Maximum gap near the Fermi level, outward shift of the neighbours and maximum shift of a host atom for a set of point defects in crystals that contain sulfur

For 11 point defects in crystals that contain sulfur, the maximum gap near the Fermi level, outward shift of the neighbours and maximum shift of a host atom given here were calculated with PBE+D3(BJ), using VASP.

| crystal | crystal structure | defect | max. gap near the Fermi level (eV) | mean outward shift of neighbours (Å) | max. shift of a host atom (Å) |
|---|---|---|---|---|---|
| W2Se3S | P-3m1 | Se vacancy (site 1 of 3), cell of 35 atoms | 0.8 | −0.1 | 0.09 |
| WMo3Se4S4 | Pm | Se-on-S antisite (site 2 of 4), cell of 24 atoms | 0.7 | 0.0 | 0.03 |
| W2Mo2Se3S5 | P3m1 | Se-on-S antisite (site 3 of 5), cell of 36 atoms | 0.6 | 0.0 | 0.05 |
| SnSeS | P3m1 | Se-on-Sn antisite (next to 6 Se), cell of 36 atoms | 0.6 | 0.0 | 0.04 |
| W3MoSe5S3 | P3m1 | S-on-Se antisite (site 2 of 5), cell of 36 atoms | 0.6 | 0.0 | 0.03 |
| WSeS | P3m1 | S vacancy (site 2 of 4), cell of 35 atoms | 0.5 | 0.0 | 0.04 |
| Ga2In2Se3S | R3m | Ga-on-In antisite (site 1 of 2), cell of 32 atoms | 0.4 | −0.1 | 0.17 |
| WS2 | P6_3/mmc | S vacancy, cell of 23 atoms | 0.4 | 0.0 | 0.05 |
| HfSnSe2S2 | P2/m | S-on-Sn antisite, cell of 24 atoms | 0.3 | −0.1 | 0.21 |
| Hf2TiSe3S3 | P3m1 | Ti vacancy, cell of 35 atoms | 0.3 | 0.2 | 0.96 |
| PtSnS4 | P3m1 | Pt vacancy, cell of 23 atoms | 0.2 | 0.1 | 1.17 |

- For most pairs of crystals in the table, the one with the larger maximum gap near the Fermi level has the smaller maximum shift of a host atom.
- The Se vacancy in W2Se3S and the S vacancy in WSeS illustrate that the relation is not strict: the Se vacancy in W2Se3S has the larger maximum gap near the Fermi level of the two (0.8 eV against 0.5 eV), yet the larger maximum shift of a host atom (0.09 Å against 0.04 Å).
- Among the crystals listed, the Se vacancy in W2Se3S has the largest maximum gap near the Fermi level, at 0.8 eV, and the Pt vacancy in PtSnS4 the smallest, at 0.2 eV.